## Calculated volume per atom, transverse speed of sound and longitudinal speed of sound of crystals of space group R-3m

This data set lists the volume per atom, transverse speed of sound and longitudinal speed of sound of 6 crystals of space group R-3m. All values were calculated with PBEsol in the unnamed code.

\begin{tabular}{lrrr}
\hline
crystal & volume per atom (Å³) & transverse speed of sound (km/s) & longitudinal speed of sound (km/s) \\
\hline
KDyTe2 & 34.4 & 1.68 & 2.986 \\
AmRbO2F2 & 17.0 & 1.96 & 3.628 \\
CeSnO4 & 12.1 & 2.94 & 6.147 \\
KLuTe2 & 33.2 & 1.82 & 3.120 \\
KGdTe2 & 34.9 & 1.79 & 3.107 \\
ZnBe6Ni & 8.8 & 4.35 & 7.641 \\
\hline
\end{tabular}

The highest transverse speed of sound in the table belongs to ZnBe6Ni (4.35 km/s), and the lowest to KDyTe2 (1.68 km/s). In this set, longitudinal speed of sound and transverse speed of sound give one and the same ranking of the crystals. The mean transverse speed of sound is 1.76 km/s for the 3 crystals that contain potassium and 3.08 km/s for those that do not.